Crystals that contain germanium compared by formation energy and volume per atom

The values of formation energy and volume per atom in this table are calculated, not measured. They come from MACE-MPA-0+D3(BJ) runs in MACE 0.3.16 for 8 crystals that contain germanium. The mean atomic mass is not a calculated result. It follows from the formula.

```
crystal,structure,formation energy (eV/atom),mean atomic mass (u),volume per atom (Å³)
GeSnO3,R32,-1.45,47.87,12.57
Si3GeN4O2,P1,-1.53,24.49,12.35
GeO2,P6_3/mmc,-1.67,34.88,21.22
GeSnO4,I4_1md,-1.87,42.56,10.98
GeSn3O8,C2/m,-1.90,46.40,11.61
Si2GeSnO8,Imm2,-2.32,31.29,9.44
SiGeO4,Pmmm,-2.36,27.45,8.73
Si3GeO8,C2/m,-2.64,23.74,8.34
```

Of all entries, GeO2 shows the largest volume per atom (21.22 Å³). The smallest volume per atom belongs to Si3GeO8 (8.34 Å³). Crystals with a higher formation energy mostly have a larger volume per atom as well. The tendency has exceptions. GeSnO3 and GeO2 do not fit the tendency. The formation energy is −1.45 eV/atom for GeSnO3 and −1.67 eV/atom for GeO2. The volume per atom is 12.57 Å³ for GeSnO3 and 21.22 Å³ for GeO2, so the volume per atom of GeSnO3 is smaller.